Table of formation energy and volume per atom for crystals of space group R-3c

For 10 crystals of space group R-3c I have put together the formation energy and volume per atom below. None of these numbers are measured. They come from PBE calculations run in VASP 6.6.1. The mean atomic mass is fixed by the formula, so it is not something the calculations produced.

| crystal | formation energy (eV/atom) | mean atomic mass (u) | volume per atom (Å³) |
|---|---|---|---|
| Sr2Ni6Rh3 | 0.04 | 76.01 | 16.55 |
| VAl5 | -0.18 | 30.98 | 15.37 |
| Tm2In3Ni6 | -0.23 | 94.04 | 16.54 |
| CaNi3Ge7 | -0.24 | 65.87 | 16.32 |
| Al5Ru | -0.25 | 39.33 | 14.99 |
| CaNi3Si7 | -0.34 | 37.52 | 13.95 |
| LiTaO3 | -2.72 | 47.18 | 10.90 |
| ScAlO3 | -3.18 | 23.99 | 9.71 |
| YAlO3 | -3.31 | 32.78 | 10.36 |
| LaAlO3 | -3.32 | 42.78 | 11.15 |

There is a tendency for a higher formation energy to go with a larger volume per atom. It is a tendency, not a strict rule. The tendency does not hold for ScAlO3 and LaAlO3. Although ScAlO3 has a higher formation energy (-3.18 eV/atom against -3.32 eV/atom), its volume per atom (9.71 Å³) is smaller than that of LaAlO3 (11.15 Å³). If you separate out the 4 crystals that contain oxygen, their mean volume per atom is 10.53 Å³, compared with 15.62 Å³ for the rest. Look at ScAlO3 9.71 Å³, YAlO3 10.36 Å³, LaAlO3 11.15 Å³, where just one element goes down the periodic table within its group. The volume per atom increases throughout. The volume per atom is largest for Sr2Ni6Rh3 (16.55 Å³) and smallest for ScAlO3 (9.71 Å³).